We calculated the change in volume per atom and distance to the site's neighbours of 15 point defects in crystals that contain antimony with PET-MAD-S 1.6. The calculations used UPET. The table gives the results.

| crystal | crystal structure | defect | change in volume (%) | mean distance to neighbours (Å) |
|---|---|---|---|---|
| Ga3SbP2 | P3m1 | Ge-doped, cell of 36 atoms | 0.88 | 2.42 |
| Cu3SbSe4 | I-42m | Ge-doped, cell of 32 atoms | -1.78 | 2.42 |
| AlGaBiSb | P3m1 | 11.1% Si, +0.75% biaxial strain in the (0001) plane | -1.01 | 2.48 |
| AlInSbP | P3m1 | Zn-doped, cell of 36 atoms | -0.27 | 2.54 |
| Ga4Sb3P | P-43m | 16.7% Sn | -0.14 | 2.59 |
| Ga4Sb3As | I-42m | Sn-doped, cell of 32 atoms | 1.50 | 2.59 |
| AlGaIn2Sb4 | I-42m | Zn-doped, cell of 32 atoms | -0.31 | 2.64 |
| InSb | zinc blende | As-doped, cell of 32 atoms | -1.28 | 2.68 |
| ZnSnSb2 | I-42d | 12.5% Al | -1.31 | 2.68 |
| Zr3Ni3Sb4 | I-43d | Pt-doped, cell of 40 atoms | 1.07 | 2.75 |
| AlGa2Sb3 | C222_1 | 6.25% Mg | 0.69 | 2.76 |
| Ag3Sb | Pmmn | 12.5% Si, +1% biaxial strain in the (010) plane | -0.84 | 2.93 |
| SbAs2Te3 | P3m1 | P-doped, cell of 36 atoms | -2.27 | 2.93 |
| BaCdSbF | P4/nmm | 25% Te | 1.37 | 3.04 |
| NaScBi2Sb2 | Amm2 | 10% Pb | 0.12 | 3.32 |

We find no clear link between distance to the site's neighbours and change in volume per atom in these crystals. The 3 crystals that contain phosphorus have a mean distance to the site's neighbours of 2.52 Å. The others have a mean of 2.77 Å.